## Calculated band gaps of crystals that contain lead

This table collects the band gaps of 18 crystals that contain lead. The values come from LAK calculations carried out in VASP 6.6.1. Relaxation of the structures was done separately, with rev-vdW-DF2, before the present calculations. The mean atomic mass is not a computed result. It follows from the chemical formula.

| crystal | mean atomic mass (u) | band gap (eV) |
|---|---|---|
| SiPbBi2 (R3m) | 163 | 0.000 |
| PbSe (Cmcm) | 143 | 1.447 |
| SiPbBiSb (R3m) | 142 | 0.000 |
| Pb2SbAsTe5 (P3m1) | 139 | 0.432 |
| ZnPbTe2 (Pmn2_1) | 132 | 0.983 |
| SiPbSb2 (R3m) | 120 | 0.000 |
| PbO (P4/nmm) | 112 | 1.631 |
| GePbI2Cl2 (R-3m) | 101 | 1.548 |
| GePb3O4 (Cm) | 95 | 1.897 |
| SnPbO2 (Pma2) | 89 | 1.928 |
| SnPbO2 (P4/nmm) | 89 | 0.829 |
| ZnPbS2 (P4mm) | 84 | 0.000 |
| Pb3SO6 (Cmcm) | 75 | 2.960 |
| SiPbP2 (P3m1) | 74 | 0.634 |
| Al2CuPbS5 (P3m1) | 54 | 0.000 |
| Si4SnPbC4 (R3m) | 49 | 0.000 |
| Si7Ge4PbC4 (P3m1) | 46 | 0.000 |
| PbC2O4 (P-1) | 42 | 3.164 |

Knowing the mean atomic mass of a crystal in this table says little about its band gap. With almost equal mean atomic masses, 75 u for Pb3SO6 and 74 u for SiPbP2, the two crystals still differ markedly in band gap: 2.960 eV against 0.634 eV.